# Band gap and effective hole mass for a set of crystals of space group P2

Calculations with r2SCAN in VASP 6.6.1 provided the band gap and effective hole mass of the 7 crystals of space group P2 in the table. Structural relaxation was carried out beforehand with PBEsol.

```
crystal     band gap (eV)  hole mass (mₑ)
ZrHfSiGeO8            4.8           1.523
Lu2TaNbO8             4.0           1.775
YScTaNbO8             4.2           1.991
LuScTaNbO8            4.2           2.086
LaYTa2O8              4.4           2.101
YScNb2O8              3.8           2.401
NaInW2O8              3.4           2.540
```

A larger band gap is mostly accompanied by a smaller effective hole mass in this table. Compared with Lu2TaNbO8, LaYTa2O8 has a larger band gap (4.4 eV against 4.0 eV) and nevertheless a larger effective hole mass (2.101 mₑ against 1.775 mₑ). The largest effective hole mass in the table is found for NaInW2O8, with 2.540 mₑ. The smallest effective hole mass is that of ZrHfSiGeO8, with 1.523 mₑ.